# Calculated band gaps for crystals of space group Immm

This table lists the band gaps of 8 crystals of space group Immm. The values were calculated with PBE+D3(BJ) in CP2K 2026.2. The structures used here come from an earlier relaxation with PBEsol. Unlike the other values, the mean atomic mass is not a result of the calculations. It is taken from the formula.

```
crystal,band gap (eV),mean atomic mass (u)
Mg3ZnF8,5.5,24.2
Mg3Zn2O5,2.3,28.4
SiSn3O8,1.4,42.7
GeSn3O8,0.8,46.4
Al3Cu2,0.0,41.6
Ba2CuO3,0.0,64.4
Al6GaIn,0.0,43.3
Mg6SnTe3S4,0.0,55.4
```

Crystals with a higher mean atomic mass tend to have a smaller band gap. This is a general trend and not a strict rule. One exception can be seen when GeSn3O8 is compared with Al3Cu2. GeSn3O8 has the higher mean atomic mass, 46.4 u against 41.6 u. But its band gap is larger, 0.8 eV against 0.0 eV. The 3 crystals that contain magnesium have a mean band gap of 2.6 eV. The other crystals have a mean band gap of 0.4 eV.